The following table covers 8 crystals of space group P3m1. The net spin moments per atom given there were calculated in VASP 6.6.1 with r2SCAN. The crystal structures had been relaxed beforehand with PBE+D3(BJ). The column for mean atomic mass requires no calculation, since it follows from the formula.

\begin{tabular}{lrr}
\hline
crystal & net moment per atom (μB) & mean atomic mass (u) \\
\hline
NbReW2Se8 & 0.01 & 106.55 \\
ReMo3Se4S4 & 0.06 & 76.52 \\
TiReMo2S8 & 0.07 & 56.87 \\
Ti2VSe2S4 & 0.11 & 48.10 \\
ReMoSeS3 & 0.13 & 76.22 \\
TiWTeS3 & 0.13 & 75.91 \\
VMoSe2S2 & 0.15 & 61.49 \\
VPtSe2S2 & 0.18 & 78.01 \\
\hline
\end{tabular}

The largest net spin moment per atom belongs to VPtSe2S2 (0.18 μB), and the smallest net spin moment per atom to NbReW2Se8 (0.01 μB). I see no clear relation between the net spin moment per atom and the mean atomic mass in this table. Averaged over the 4 crystals that contain rhenium, the net spin moment per atom is 0.07 μB. For the remaining crystals it is 0.14 μB.